This table holds the calculated work function, net spin moment per atom and density of states near the Fermi level of 9 films with (001) faces. The calculations were done in SIESTA at the vdW-DF-cx level. Before these calculations, all structures were relaxed with PBEsol.

| crystal | crystal structure | film | work function (eV) | net moment per atom (μB) | DOS within 0.2 eV of the Fermi level (states/eV per atom) |
|---|---|---|---|---|---|
| VO2(001) | P4_2/mnm | 4.2 Å | 4.6 | 0.11 | 0.357 |
| FeCo3(001) | – | 8 Å, Fe at the surface | 4.9 | 1.86 | 1.104 |
| Co3Cu(001) | – | 8 Å, Cu at the surface | 4.9 | 1.20 | 1.129 |
| FeCo2(001) | Cmcm | 6.1 Å | 4.8 | 1.92 | 1.205 |
| Co(001) | fcc | 3.5 Å | 4.4 | 1.77 | 1.312 |
| NiCu(001) | C2/m | 4.2 Å | 4.6 | 0.19 | 1.336 |
| Ni2Pt(001) | P2/m | 6.3 Å | 5.4 | 0.59 | 1.732 |
| Ni5Pd(001) | P2/m | 12.2 Å | 5.1 | 0.63 | 1.774 |
| NiPd3(001) | C2/c | 6.6 Å | 5.2 | 0.43 | 1.819 |

Knowing the density of states near the Fermi level of a crystal here does not tell you much about its net spin moment per atom. The 4 crystals that contain cobalt have a mean net spin moment per atom of 1.69 μB, while the others average 0.39 μB. Of all crystals here, VO2(001) comes out with the smallest net spin moment per atom, 0.11 μB. At the other end is FeCo2(001), with 1.92 μB. Co(001) and NiCu(001) have nearly the same density of states near the Fermi level (1.312 states/eV per atom and 1.336 states/eV per atom), but clearly different values of the net spin moment per atom: 1.77 μB and 0.19 μB.